Worked example: Debye temperature and shear modulus of crystals that contain nitrogen

We start from a table of 12 crystals that contain nitrogen. For each one it gives the Debye temperature and shear modulus, as calculated with MACE-MPA-0 in MACE 0.3.16. It is worth remembering that calculations like these do not show which of the crystals can be made. Some exist only on paper.

| crystal | structure | elastic Debye temperature (K) | shear modulus (GPa) |
|---|---|---|---|
| Sr3CaZn2N4 | Amm2 | 347 | 33.6 |
| GePN3 | Amm2 | 740 | 105.2 |
| Zr2NbCN2 | I4mm | 624 | 134.7 |
| Zr2Si3GeN8 | Pm | 514 | 55.3 |
| ScAl2N3 | Cc | 710 | 79.0 |
| Zr3HfCr2N6 | P-62m | 502 | 91.1 |
| YTaN2 | P6_3/mmc | 558 | 153.5 |
| AlGaInN3 | Cc | 560 | 86.2 |
| Al3AsN2 | Cmc2_1 | 550 | 57.8 |
| TaGaN2 | P3m1 | 338 | 50.5 |
| YAl3P3N | Cm | 358 | 24.2 |
| Hf3N4 | Fd-3m | 377 | 75.7 |

If we order the crystals by shear modulus, the Debye temperature mostly increases along the list as well. A case that runs against it is YTaN2, whose shear modulus of 153.5 GPa exceeds the 79.0 GPa of ScAl2N3, while its Debye temperature of 558 K is lower than the value for ScAl2N3, 710 K.